Calculated values of the mean nearest-neighbour distance and density for 18 crystals that contain antimony are summarized below. The calculations used r2SCAN as implemented in the unnamed code.

```
crystal                mean nearest-neighbour distance (Å)  density (g/cm³)
K2AgSbCl6 (Fm-3m)                                   2.8600              2.9
B6SbP5 (P31m)                                       1.9855              3.8
GaAlSb2 (P-4m2)                                     2.6641              4.8
InAlSb2 (P3m1)                                      2.7283              5.0
GaIn4Sb2P3 (Imm2)                                   2.6042              5.1
In5Sb2P3 (I-4m2)                                    2.6355              5.2
Ga5In3Sb8 (I-4m2)                                   2.7003              5.5
In2SbAs (Pmm2)                                      2.7233              5.6
Sr2NbSbO6 (P4/mmm)                                  2.2035              5.7
Cd2SbCl (R-3m)                                      2.9487              5.9
Li8Ag4BiSb3 (P-43m)                                 2.8565              6.0
InSb (Pa-3)                                         2.8181              6.1
Sb4PIO4 (C2/m)                                      2.2725              6.2
TiSb2 (I4/mcm)                                      2.8840              7.4
NaCo4Sb12 (Im-3)                                    2.5941              7.5
V2MnCoSb2 (R3m)                                     2.4533              7.9
BiSb (P2/m)                                         2.9438              8.0
GdPtSb (half-Heusler)                               2.8706             10.8
```

- For these crystals, knowing the mean nearest-neighbour distance says little about the density.
- For K2AgSbCl6 and TiSb2, the mean nearest-neighbour distance is nearly the same, 2.8600 Å and 2.8840 Å, whereas the density differs clearly, 2.9 g/cm³ compared with 7.4 g/cm³.
- The density ranges from 2.9 g/cm³ for K2AgSbCl6 to 10.8 g/cm³ for GdPtSb.